The following table reports calculated distance to the site's neighbours, density of states near the Fermi level and change in volume per atom for 9 point defects in crystals that contain selenium, obtained with PBE+D3(BJ) in the unnamed plane-wave code.

| crystal | crystal structure | defect | mean distance to neighbours (Å) | DOS within 0.4 eV of the Fermi level (states/eV per atom) | change in volume (%) |
|---|---|---|---|---|---|
| PtSeS | C2/m | Sb-doped, cell of 36 atoms | 2.6501 | 0.213 | 0.9 |
| TaMoSeS3 | P3m1 | As-doped, cell of 24 atoms | 2.6091 | 0.379 | 0.2 |
| Pt2Se3S | P3m1 | Cl-doped, cell of 36 atoms | 2.5766 | 0.271 | 0.7 |
| NbMo3Se8 | P-6m2 | Ta-doped, cell of 48 atoms | 2.5692 | 0.216 | 0.0 |
| ReMoSe2S2 | Cm | As-doped, cell of 24 atoms | 2.5547 | 0.331 | 0.3 |
| NbW2Se2S4 | Cm | 8.33% Cl | 2.5003 | 0.228 | 0.4 |
| NbWSe4 | P-6m2 | 6.25% Cl | 2.4830 | 0.383 | -1.7 |
| TaMoSe4 | P-6m2 | Cl-doped, cell of 24 atoms | 2.4807 | 0.444 | -1.3 |
| PtTeSe | P3m1 | 25% P | 2.4559 | 0.292 | -2.6 |

The change in volume per atom ranges from -2.6 % for PtTeSe with 25% P to 0.9 % for Sb-doped PtSeS. In general, the change in volume per atom increases with the distance to the site's neighbours, so that a larger distance to the site's neighbours mostly goes along with a larger change in volume per atom. Comparing As-doped TaMoSeS3 and NbW2Se2S4 with 8.33% Cl shows a deviation from this behaviour, since As-doped TaMoSeS3 combines a larger distance to the site's neighbours (2.6091 Å against 2.5003 Å) with a change in volume per atom that is smaller (0.2 % against 0.4 %). The mean change in volume per atom is 0.5 % among the 5 crystals that contain sulfur and -1.4 % among the remaining ones.